## Table of minimum direct gaps for crystals that contain zirconium

The values in the table are computed ones: the minimum direct gaps of 6 crystals that contain zirconium, from evGW@r2SCAN runs in VASP. The crystal structures were relaxed beforehand with PBEsol, a different method from the one used for these values. We list the mean atomic mass as well, but it is fixed by the formula and not computed in these runs.

```
crystal	structure	mean atomic mass (u)	minimum direct gap (eV)
ZrSnPb2O6	Pmm2	72.0	4.01
ZrWMoO8	Cm	45.4	5.52
Ca2ZrSnO6	Pmm2	38.6	5.76
Zr2HfTiO8	C222	44.7	5.90
Ba2ZrSnO6	P4/mmm	58.1	6.27
Sr2ZrSnO6	Pmm2	48.1	6.52
```

Among these crystals, ZrSnPb2O6 has the smallest minimum direct gap, 4.01 eV, while Sr2ZrSnO6 has the largest minimum direct gap, 6.52 eV. In this table the minimum direct gap and the mean atomic mass show no clear relation to each other.